Crystals of space group I-4m2 that contain sulfur: elastic constant C13 and minimum optical phonon frequency

The elastic constant C13 and minimum optical phonon frequency tabulated here were calculated for 11 crystals of space group I-4m2 that contain sulfur. The calculations used PBEsol and were run in the unnamed plane-wave code.

| crystal | C13 (GPa) | min. optical phonon at Γ (cm⁻¹) |
|---|---|---|
| Ga2CuPS2 | 68.0 | 77.35 |
| Al2CuAsS2 | 66.4 | 74.58 |
| Zn3Be2SeS4 | 64.2 | 71.98 |
| Mg2Zn2CdS5 | 57.0 | 52.36 |
| In2CuAsS2 | 56.2 | 44.17 |
| Cd5TeSe2S2 | 46.7 | 29.28 |
| CdHg4S5 | 54.7 | 24.53 |
| MgHg4S5 | 53.4 | 23.87 |
| ZnHg4S5 | 57.3 | 21.35 |
| Cd3Hg2SeS4 | 53.0 | 18.37 |
| Hg5Se2S3 | 51.2 | 17.01 |

- Taken as a whole, the table suggests that a higher elastic constant C13 usually accompanies a higher minimum optical phonon frequency.
- One departure from the trend involves Cd5TeSe2S2 and ZnHg4S5. The minimum optical phonon frequency is 29.28 cm⁻¹ for Cd5TeSe2S2 and 21.35 cm⁻¹ for ZnHg4S5, whereas the elastic constant C13 is 46.7 GPa and 57.3 GPa respectively, so the elastic constant C13 of Cd5TeSe2S2 is lower despite its higher minimum optical phonon frequency.
- The 3 crystals that contain copper have a mean elastic constant C13 of 63.5 GPa, against 54.7 GPa for the rest.
- The elastic constant C13 ranges from 46.7 GPa for Cd5TeSe2S2 up to 68.0 GPa for Ga2CuPS2.